# Calculated density and volume per atom of crystals of the CsCl type that contain molybdenum

The density and volume per atom of 8 crystals of the CsCl type that contain molybdenum in this table come from PBE calculations in SIESTA.

| crystal | density (g/cm³) | volume per atom (Å³) |
|---|---|---|
| MnMo | 9.341 | 13.41 |
| NiMo | 9.565 | 13.42 |
| IrMo | 15.366 | 15.57 |
| TiMo | 7.485 | 15.95 |
| WMo | 14.511 | 16.01 |
| TaMo | 13.645 | 16.85 |
| NbMo | 9.281 | 16.89 |
| AuMo | 14.339 | 16.96 |

No clear trend links the density to the volume per atom in these crystals. The density of a crystal is its mean atomic mass over its volume per atom. For mass in u and volume in Å³, the factor 1.6605 converts the result to g/cm³. AuMo has the largest volume per atom in the table, 16.96 Å³, and MnMo the smallest, 13.41 Å³. A similar density need not mean a similar volume per atom. MnMo has 9.341 g/cm³ and 13.41 Å³, NbMo has 9.281 g/cm³ and 16.89 Å³. Measured volumes are usually slightly smaller than those from PBE, and measured densities correspondingly slightly higher.